**Results for crystals that contain silicon: densities of states near the Fermi level**

Calculations with PBEsol in SIESTA have given us the densities of states near the Fermi level of 7 crystals that contain silicon, which are set out in the table below. No calculation stands behind the mean atomic mass, which we obtained from the formula of each crystal.

| crystal | mean atomic mass (u) | DOS within 0.2 eV of the Fermi level (states/eV per atom) |
|---|---|---|
| SiGe3Pb4 (Pm) | 134.35 | 0.32 |
| Ti2Pt2Si3Ge (Pm) | 80.35 | 0.61 |
| NbSiAs (P4/nmm) | 65.30 | 0.22 |
| HfTiCo3Si3Ge (Pm) | 62.23 | 0.63 |
| Zr2SiC (Pmc2_1) | 55.64 | 0.24 |
| ScVSiGe (Pmc2_1) | 49.15 | 0.40 |
| NiRuSi4 (P4/mmm) | 45.35 | 0.36 |

As far as this table shows, the mean atomic mass and the density of states near the Fermi level vary independently of each other.